What follows is a table of band gap and volume per atom for 9 crystals of space group P1, computed with PBEsol in VASP 6.6.1.

```
crystal     band gap (eV)  volume per atom (Å³)
Hf8Si13              0.00                  17.8
Nb2GeSb4             0.00                  23.4
Sn2PbSb4             0.00                  30.1
Bi2Te3               0.00                  33.3
Tl                   0.00                  28.6
LaF2                 0.00                  19.0
SiGe3                3.71                  21.2
Sc5Al11N16           3.46                  11.5
NaI                  3.30                  33.7
```

There is no clear pattern linking the band gap to the volume per atom in these data. Of the crystals in the table, NaI has the largest volume per atom (33.7 Å³) and Sc5Al11N16 the smallest volume per atom (11.5 Å³). Expect PBEsol band gaps to be smaller than what is measured, as is usually the case.